**Calculated values of elastic constant C33, elastic constant C11 and density across crystals of space group P4/mmm**

We report the elastic constant C33, elastic constant C11 and density of 13 crystals of space group P4/mmm. Every value results from a calculation with PBEsol in the unnamed plane-wave code.

| crystal | C33 (GPa) | C11 (GPa) | density (g/cm³) |
|---|---|---|---|
| ZrMoN2 | 625 | 468 | 8.26 |
| TiCrCN | 533 | 474 | 5.88 |
| KNaTa2O6 | 463 | 461 | 6.93 |
| Sc3AlN4 | 417 | 444 | 4.29 |
| KSrNb2O6 | 402 | 327 | 5.30 |
| NbRu3Si2 | 397 | 460 | 9.40 |
| TaCo2Ag | 317 | 353 | 12.87 |
| FePdPt2 | 308 | 320 | 16.11 |
| Li5MoAs2N | 294 | 120 | 4.12 |
| CdPtTeSe | 186 | 155 | 9.90 |
| ZrZn4As2P2 | 174 | 144 | 5.42 |
| Zr3AlIn2 | 159 | 172 | 7.19 |
| Al3Cu2Ag | 101 | 124 | 6.20 |

The elastic constant C11 and the elastic constant C33 follow a common trend: where the elastic constant C11 is higher, the elastic constant C33 is usually higher too. The trend does not hold for Zr3AlIn2 and Li5MoAs2N. Although the elastic constant C11 of Zr3AlIn2 is higher (172 GPa against 120 GPa), its elastic constant C33 is lower (159 GPa against 294 GPa). For the 4 entries that contain nitrogen, the average elastic constant C33 comes to 467 GPa, while the remaining entries average 279 GPa. With 625 GPa, ZrMoN2 reaches the highest elastic constant C33 of the set. Al3Cu2Ag marks the other end with 101 GPa.